### Crystals of space group Pnma compared by minimum direct gap and volume per atom

For 8 crystals of space group Pnma, the minimum direct gap and volume per atom were calculated with r2SCAN, using the unnamed code. The results are collected in the table that follows. Unlike the other columns, the mean atomic mass was not calculated but derived from each formula.

```json
[
  {"crystal": "ScHO2", "minimum direct gap (eV)": 5.26, "mean atomic mass (u)": 19.49, "volume per atom (Å³)": 9.894},
  {"crystal": "TiSO5", "minimum direct gap (eV)": 2.60, "mean atomic mass (u)": 22.85, "volume per atom (Å³)": 13.736},
  {"crystal": "BaCl2", "minimum direct gap (eV)": 5.57, "mean atomic mass (u)": 69.41, "volume per atom (Å³)": 29.648},
  {"crystal": "HfO2", "minimum direct gap (eV)": 3.98, "mean atomic mass (u)": 70.16, "volume per atom (Å³)": 9.905},
  {"crystal": "Ag2HIO", "minimum direct gap (eV)": 1.91, "mean atomic mass (u)": 71.93, "volume per atom (Å³)": 21.260},
  {"crystal": "As2Se3", "minimum direct gap (eV)": 1.00, "mean atomic mass (u)": 77.35, "volume per atom (Å³)": 26.414},
  {"crystal": "PbCl2", "minimum direct gap (eV)": 4.45, "mean atomic mass (u)": 92.70, "volume per atom (Å³)": 26.710},
  {"crystal": "BaI2", "minimum direct gap (eV)": 3.85, "mean atomic mass (u)": 130.38, "volume per atom (Å³)": 43.215}
]
```

- Of all the entries, BaI2 shows the largest volume per atom and ScHO2 the smallest: 43.215 Å³ against 9.894 Å³.
- Crystals with a higher mean atomic mass tend, on the whole, to have a larger volume per atom as well.
- One departure from the rule concerns Ag2HIO and BaCl2. Although Ag2HIO has the higher mean atomic mass (71.93 u, compared with 69.41 u), its volume per atom of 21.260 Å³ is smaller than the 29.648 Å³ of BaCl2.
- BaCl2 and HfO2 have nearly the same mean atomic mass, 69.41 u and 70.16 u, but clearly different volumes per atom: 29.648 Å³ and 9.905 Å³.